### Exercise: density, mean nearest-neighbour distance and density of states near the Fermi level for a set of crystals of three elements

Consider the following 9 crystals of three elements. Their density, mean nearest-neighbour distance and density of states near the Fermi level were calculated using VASP at the PBEsol level, and the results are given in the table. The mean atomic mass is not a result of the calculations. It follows directly from the chemical formula.

| crystal | structure | density (g/cm³) | mean atomic mass (u) | mean nearest-neighbour distance (Å) | DOS within 0.2 eV of the Fermi level (states/eV per atom) |
|---|---|---|---|---|---|
| Zr2FePd3 | R-3m | 9.5 | 93 | 2.68 | 1.1 |
| Cu3BiS4 | I-42m | 5.6 | 66 | 2.30 | 0.6 |
| Y3TiO6 | P-62m | 4.1 | 41 | 2.05 | 0.5 |
| Ag3Pd3Sn2 | P-6m2 | 10.9 | 110 | 2.84 | 0.4 |
| YRu2P2 | I4/mmm | 7.7 | 71 | 2.48 | 0.4 |
| LaInN2 | P4/mmm | 7.4 | 70 | 2.46 | 0.3 |
| ZnNiB | Pmn2_1 | 7.1 | 45 | 2.06 | 0.3 |
| Al6Cu3Pt | Pm | 6.1 | 55 | 2.47 | 0.3 |
| BaNbO3 | cubic perovskite | 6.8 | 56 | 2.21 | 0.2 |

The largest mean nearest-neighbour distance in the table belongs to Ag3Pd3Sn2, at 2.84 Å, and the smallest to Y3TiO6, at 2.05 Å. As a general tendency, where the mean nearest-neighbour distance is larger, the mean atomic mass is higher too. Compare Al6Cu3Pt with Cu3BiS4. The mean nearest-neighbour distance of Al6Cu3Pt is larger (2.47 Å against 2.30 Å), while its mean atomic mass is lower (55 u against 66 u).